The table listed the elastic constant C12 and elastic constant C33 of 11 crystals that contain zinc, calculated with SevenNet-l3i5 in SevenNet. The mean atomic mass listed for each crystal followed from its formula and was not computed.

| crystal | structure | C12 (GPa) | mean atomic mass (u) | C33 (GPa) |
|---|---|---|---|---|
| Rb2ZnCoCl6 | P-3m1 | 11 | 50.79 | 43.9 |
| ZnHgTeSe | R3m | 32 | 118.14 | 72.2 |
| Zn7Se5S2 | R3m | 46 | 65.47 | 107.9 |
| CaZn5O6 | P-4m2 | 67 | 38.58 | 133.8 |
| MgZn3Cd2O6 | R3 | 91 | 45.10 | 162.2 |
| TiZnSeC | R3m | 40 | 51.06 | 71.4 |
| Zn6Se5S | R3 | 48 | 68.27 | 110.5 |
| Lu4Zn2CuIr | R-3m | 64 | 135.80 | 123.7 |
| Zn5CoO6 | P3m1 | 109 | 40.15 | 190.8 |
| Zn4TeSeS2 | P-4m2 | 34 | 66.53 | 80.0 |
| MgHf2ZnO6 | R3 | 135 | 54.27 | 193.4 |

No crystal in the table exceeded MgHf2ZnO6 in elastic constant C33, which came to 193.4 GPa, and none fell below Rb2ZnCoCl6, at 43.9 GPa. Crystals with a higher elastic constant C33 tended to have a higher elastic constant C12 as well.

Not every crystal followed this tendency. ZnHgTeSe, with an elastic constant C33 of 72.2 GPa, had a higher elastic constant C33 than TiZnSeC (71.4 GPa), yet its elastic constant C12 of 32 GPa was lower than the 40 GPa of TiZnSeC. Divided into the 4 crystals that contain oxygen and the remaining ones, the table gave mean values of elastic constant C33 of 170.1 GPa and 87.1 GPa.